### Calculated basal-plane product of resistivity and mean free path, lattice parameter a and basal-plane Drude plasma energy of crystals of space group P-6m2 that contain silicon

PBEsol calculations in the unnamed code give the basal-plane product of resistivity and mean free path, lattice parameter a and basal-plane Drude plasma energy of the 10 crystals of space group P-6m2 that contain silicon listed here. The mean atomic mass is not a calculated result but follows from the formula.

| crystal | mean atomic mass (u) | basal-plane product of resistivity and mean free path (×10⁻¹⁶ Ω m²) | a (Å) | basal-plane Drude plasma energy (eV) |
|---|---|---|---|---|
| Mo2SiC | 58 | 17.59 | 2.9543 | 3.624 |
| W2SiC | 102 | 19.21 | 2.9696 | 3.652 |
| Nb2SiC | 56 | 15.32 | 2.9980 | 3.606 |
| W2SiGe | 117 | 23.48 | 3.1383 | 3.292 |
| ZrWSi2 | 83 | 9.85 | 3.8814 | 4.705 |
| LaAlSi | 65 | 62.93 | 4.2362 | 1.886 |
| TaVSi2 | 72 | 17.76 | 4.2807 | 3.138 |
| BaAlSi | 64 | 16.21 | 4.2864 | 3.865 |
| SrCdSi | 76 | 24.24 | 4.4388 | 3.384 |
| SrMgSi | 47 | 47.97 | 4.5399 | 1.770 |

Basal-plane product of resistivity and mean free path and basal-plane Drude plasma energy tend to move in opposite directions, a larger basal-plane product of resistivity and mean free path mostly paired with a lower basal-plane Drude plasma energy. Against this tendency, W2SiC has a larger basal-plane product of resistivity and mean free path than Nb2SiC (19.21 ×10⁻¹⁶ Ω m² against 15.32 ×10⁻¹⁶ Ω m²) and yet a higher basal-plane Drude plasma energy (3.652 eV against 3.606 eV). At 62.93 ×10⁻¹⁶ Ω m², the basal-plane product of resistivity and mean free path of LaAlSi is the largest in the table. At 9.85 ×10⁻¹⁶ Ω m², that of ZrWSi2 is the smallest.